The table covers 12 crystals of space group P2/m. Each row gives the mean nearest-neighbour distance, density of states near the Fermi level and density as calculated with PBE in CP2K 2026.2.

| crystal | mean nearest-neighbour distance (Å) | DOS within 0.2 eV of the Fermi level (states/eV per atom) | density (g/cm³) |
|---|---|---|---|
| AlCoCu2 | 2.480 | 0.6 | 7.35 |
| TiNb3 | 2.828 | 1.6 | 7.59 |
| Al3WN4 | 2.047 | 0.3 | 7.26 |
| ZrNb3 | 2.855 | 1.5 | 8.01 |
| ReMoC2S2 | 2.148 | 0.4 | 7.07 |
| ScNb3 | 2.851 | 1.4 | 7.01 |
| ReMoSe2C2 | 2.194 | 0.4 | 8.10 |
| ZrTiGe2 | 2.681 | 0.5 | 6.54 |
| V2PNO | 2.045 | 0.8 | 3.62 |
| AlSbP2F2 | 2.067 | 0.3 | 3.49 |
| ReMoTe2C2 | 2.267 | 0.5 | 8.63 |
| HfNb3 | 2.847 | 1.4 | 9.94 |

There is a tendency for the density of states near the Fermi level to be higher where the mean nearest-neighbour distance is larger. Compare ReMoSe2C2 with V2PNO: at 2.194 Å against 2.045 Å, the mean nearest-neighbour distance of ReMoSe2C2 is larger, while its density of states near the Fermi level of 0.4 states/eV per atom is lower than the 0.8 states/eV per atom of V2PNO. Replacing one element by the next one down its group decreases the density of states near the Fermi level at each step: TiNb3 1.6 states/eV per atom, ZrNb3 1.5 states/eV per atom, HfNb3 1.4 states/eV per atom. Of these crystals, 4 contain niobium. Their mean density of states near the Fermi level is 1.5 states/eV per atom, while the others have a mean of 0.5 states/eV per atom.